# Calculated maximum zone-centre phonon frequency without LO shift, minimum optical phonon frequency and volume per atom of crystals that contain indium

In the table, 13 crystals that contain indium are listed together with their maximum zone-centre phonon frequency without LO shift, minimum optical phonon frequency and volume per atom, obtained from PET-OMat-S calculations performed in UPET 0.3.1.

| crystal | structure | max. phonon at Γ, no LO shift (cm⁻¹) | min. optical phonon at Γ (cm⁻¹) | volume per atom (Å³) |
|---|---|---|---|---|
| Al3Ga3In2N8 | Pm | 748.28 | 86.07 | 12.320 |
| InB3P4 | P-4m2 | 735.96 | 84.67 | 14.596 |
| NaIn | Fd-3m | 160.66 | 75.94 | 26.265 |
| AlGa4In3N8 | Pm | 676.08 | 75.76 | 13.117 |
| In2Cu2SeS3 | C2 | 292.05 | 62.26 | 22.572 |
| In2AuPd2 | P3m1 | 189.23 | 61.86 | 20.037 |
| Li4In2CoAg | R3m | 369.82 | 59.52 | 16.317 |
| Ga2InSbAs2 | I-4m2 | 226.02 | 54.13 | 27.793 |
| Al5In3P8 | Cm | 436.85 | 50.73 | 22.752 |
| In2PtBi2 | C2/c | 128.33 | 36.22 | 26.497 |
| Al3In2SbAs4 | R3m | 358.61 | 33.01 | 27.175 |
| In7Au4Bi | Amm2 | 133.08 | 28.73 | 25.664 |
| ScIn3B2N6 | Cm | 946.58 | −456.79 | 12.088 |

The smallest volume per atom was calculated for ScIn3B2N6, 12.088 Å³, whereas Ga2InSbAs2 reaches the largest volume per atom in the set, 27.793 Å³. An inverse relation between maximum zone-centre phonon frequency without LO shift and volume per atom is observed: a higher maximum zone-centre phonon frequency without LO shift mostly goes with a smaller volume per atom. A counterexample is Ga2InSbAs2, whose maximum zone-centre phonon frequency without LO shift (226.02 cm⁻¹) is higher than that of In7Au4Bi (133.08 cm⁻¹) but whose volume per atom (27.793 Å³) is larger than the value for In7Au4Bi (25.664 Å³). A negative entry in the phonon frequency table is to be read as an imaginary frequency, which shows that the structure is unstable in this form.